## Computed change in volume per atom and maximum gap near the Fermi level of selected point defects in crystals that contain magnesium

For 8 point defects in crystals that contain magnesium, the change in volume per atom and maximum gap near the Fermi level were calculated in the unnamed code with r2SCAN. The results are tabulated here.

<table>
<tr><th>crystal</th><th>crystal structure</th><th>defect</th><th>change in volume (%)</th><th>max. gap near the Fermi level (eV)</th></tr>
<tr><td>Mg2AlAgS4</td><td>I-42m</td><td>Ca-doped, cell of 64 atoms</td><td>1.028</td><td>2.91</td></tr>
<tr><td>Mg2InAgS4</td><td>I-42m</td><td>12.5% Bi</td><td>5.642</td><td>0.26</td></tr>
<tr><td>MgZn6Te7</td><td>R3m</td><td>Ga-doped, cell of 42 atoms</td><td>1.010</td><td>1.33</td></tr>
<tr><td>MgZn2O3</td><td>Pmm2</td><td>12.5% Ag</td><td>2.518</td><td>1.31</td></tr>
<tr><td>Mg2CdSe3</td><td>Cc</td><td>As-doped, cell of 36 atoms</td><td>0.263</td><td>1.48</td></tr>
<tr><td>MgPbO3</td><td>R3c</td><td>Ga-doped, cell of 40 atoms</td><td>0.286</td><td>1.19</td></tr>
<tr><td>MgZnCd2TeS3</td><td>Pm</td><td>Tl-doped, cell of 32 atoms</td><td>1.613</td><td>0.63</td></tr>
<tr><td>Mg2Ge</td><td>antifluorite</td><td>Ca-doped, cell of 24 atoms</td><td>2.685</td><td>0.57</td></tr>
</table>

Where the maximum gap near the Fermi level is larger, the change in volume per atom is usually smaller. One case against the trend: for Ca-doped Mg2AlAgS4 the maximum gap near the Fermi level is 2.91 eV and the change in volume per atom is 1.028 %, for Ga-doped MgPbO3 the maximum gap near the Fermi level is 1.19 eV and the change in volume per atom is 0.286 %. The larger maximum gap near the Fermi level here comes with the larger change in volume per atom. Range of the maximum gap near the Fermi level: from 0.26 eV for Mg2InAgS4 with 12.5% Bi to 2.91 eV for Ca-doped Mg2AlAgS4.